We calculated minimum direct gaps for 9 crystals of two elements. The runs used RS-DDH in VASP. Results are in the table. The input structures had already been relaxed using HSE06+D3. The mean atomic mass is not a calculated result. It follows from the formula.

| crystal | structure | mean atomic mass (u) | minimum direct gap (eV) |
|---|---|---|---|
| Sb2Se3 | Pnma | 96.1 | 1.284 |
| GaSe | P-6m2 | 74.3 | 1.880 |
| Te2C | Pbcn | 89.1 | 1.928 |
| HgF | I4/mmm | 109.8 | 4.085 |
| Se2C | Pbcn | 56.7 | 4.180 |
| HgCl2 | Pnma | 90.5 | 5.365 |
| CS2 | Pbcn | 25.4 | 5.618 |
| CO2 | Pbcn | 14.7 | 11.672 |
| CO2 | Cmce | 14.7 | 12.081 |

In most cases, a larger minimum direct gap goes with a lower mean atomic mass. HgF and GaSe do not fit. With 4.085 eV against 1.880 eV, HgF has the larger minimum direct gap. Its mean atomic mass, 109.8 u, is nonetheless higher than that of GaSe, 74.3 u. Mean minimum direct gap: 2.448 eV for the 3 crystals that contain selenium, 6.792 eV for the rest.